Computed mean nearest-neighbour distance, density and lattice parameter b for crystals of space group Pm that contain nitrogen

For 8 crystals of space group Pm that contain nitrogen, the mean nearest-neighbour distance, density and lattice parameter b were calculated with r2SCAN using GPAW 26.7.0. The results are tabulated below. Mean atomic mass was not a result of the runs. It was worked out from each formula.

| crystal | mean nearest-neighbour distance (Å) | mean atomic mass (u) | density (g/cm³) | b (Å) |
|---|---|---|---|---|
| Si3C3N8 | 1.547 | 16.60 | 3.30 | 2.72 |
| Si3Sn3N8 | 1.813 | 39.46 | 4.95 | 3.14 |
| Nb2WCN2 | 2.079 | 68.28 | 10.04 | 2.88 |
| Ga2PN | 2.094 | 46.11 | 4.85 | 3.53 |
| AlIn3AsN3 | 2.095 | 61.05 | 6.01 | 3.67 |
| HfTiMo2N2 | 2.113 | 74.38 | 9.69 | 3.01 |
| ZrHfN | 2.244 | 94.57 | 9.97 | 3.27 |
| In3P2N | 2.326 | 70.07 | 5.33 | 3.96 |

At the top of the range for lattice parameter b stood In3P2N with 3.96 Å, and at the bottom stood Si3C3N8 with 2.72 Å. The table showed a tendency for the mean nearest-neighbour distance to be larger in crystals whose lattice parameter b was larger.

One case ran the other way: Ga2PN, with the larger lattice parameter b (3.53 Å against 3.01 Å for HfTiMo2N2), had a mean nearest-neighbour distance of 2.094 Å, smaller than the 2.113 Å of HfTiMo2N2. For AlIn3AsN3 and ZrHfN the tendency did not hold either. The lattice parameter b was 3.67 Å for AlIn3AsN3 and 3.27 Å for ZrHfN, so the lattice parameter b of AlIn3AsN3 was larger. The mean nearest-neighbour distance was 2.095 Å for AlIn3AsN3 and 2.244 Å for ZrHfN, so the mean nearest-neighbour distance of AlIn3AsN3 was smaller.